Computed mean nearest-neighbour distance, effective electron mass and band gap for crystals of space group P2/m

Each row of the table belongs to one of 14 crystals of space group P2/m and gives mean nearest-neighbour distance, effective electron mass and band gap, calculated with PBEsol in VASP 6.6.1.

\begin{tabular}{lrrr}
\hline
crystal & mean nearest-neighbour distance (Å) & electron mass (mₑ) & band gap (eV) \\
\hline
Cu7AuO4 & 1.850 & 1.76 & 0.4 \\
NaLaMg4Bi4 & 2.991 & 0.17 & 0.5 \\
Mg4GaCuO6 & 2.002 & 0.58 & 0.5 \\
NaLaMg4Sb4 & 2.922 & 0.31 & 0.5 \\
MnNi3F8 & 1.997 & 2.31 & 0.6 \\
AlGa3InN5 & 2.115 & 0.23 & 0.6 \\
Zn2GaAgO4 & 2.008 & 0.41 & 0.7 \\
NaLaMg4As4 & 2.722 & 0.37 & 0.8 \\
WTeO6 & 1.902 & 0.46 & 1.0 \\
La4S3O3 & 2.545 & 0.75 & 1.1 \\
HfGe4SnO8 & 1.997 & 0.59 & 1.4 \\
MgZnC2N4 & 1.468 & 0.59 & 1.9 \\
ZrHf2GeO8 & 1.998 & 0.55 & 2.6 \\
LuYO3 & 2.225 & 0.48 & 4.0 \\
\hline
\end{tabular}

- A tendency is clear: where the mean nearest-neighbour distance is larger, the effective electron mass is mostly smaller.
- Against the trend, the effective electron mass of La4S3O3 (0.75 mₑ) is larger than that of WTeO6 (0.46 mₑ), even though the mean nearest-neighbour distance of La4S3O3 is larger, 2.545 Å against 1.902 Å.
- The same kind of exception occurs for MnNi3F8 against MgZnC2N4. With 1.997 Å, MnNi3F8 has the larger mean nearest-neighbour distance of the two (1.468 Å for MgZnC2N4), while its effective electron mass of 2.31 mₑ is larger than the 0.59 mₑ of MgZnC2N4.
- The mean nearest-neighbour distance hardly separates Mg4GaCuO6 (2.002 Å) from MnNi3F8 (1.997 Å). Their effective electron mass, however, does: 0.58 mₑ for Mg4GaCuO6 and 2.31 mₑ for MnNi3F8.